Formation energy, band gap, density and lattice parameter c of crystals of space group R-3c

The table lists the formation energy, band gap, density and lattice parameter c of 12 crystals of space group R-3c, all calculated with HSE06 in the unnamed code.

| crystal | formation energy (eV/atom) | band gap (eV) | density (g/cm³) | c (Å) |
|---|---|---|---|---|
| In2S3 | -0.65 | 1.5 | 4.89 | 17.6679 |
| CuAg2Sn3 | 0.08 | 0.0 | 8.02 | 16.2517 |
| CuAu2Sn3 | -0.09 | 0.0 | 10.37 | 16.1431 |
| Y2O3 | -3.69 | 6.1 | 5.18 | 15.0770 |
| Mg3N2 | -0.73 | 2.3 | 2.82 | 14.2425 |
| Pd3C | 0.07 | 0.0 | 10.54 | 14.1235 |
| LaGaO3 | -2.80 | 5.5 | 7.26 | 13.3190 |
| TeO3 | -0.78 | 3.0 | 6.32 | 13.0103 |
| YGaO3 | -2.78 | 5.9 | 6.28 | 12.8994 |
| ScGaO3 | -2.66 | 5.7 | 5.25 | 12.8680 |
| Ni3C | 0.12 | 0.0 | 8.20 | 12.6847 |
| SeO3 | -0.05 | 2.5 | 5.65 | 12.1062 |

Crystals with a larger band gap tend to have a lower formation energy, though not in every case. Compare SeO3 and In2S3. The band gap of SeO3 is larger (2.5 eV against 1.5 eV), but its formation energy is higher (-0.05 eV/atom against -0.65 eV/atom). For the 6 crystals that contain oxygen, the mean band gap comes to 4.8 eV. The others average 0.6 eV.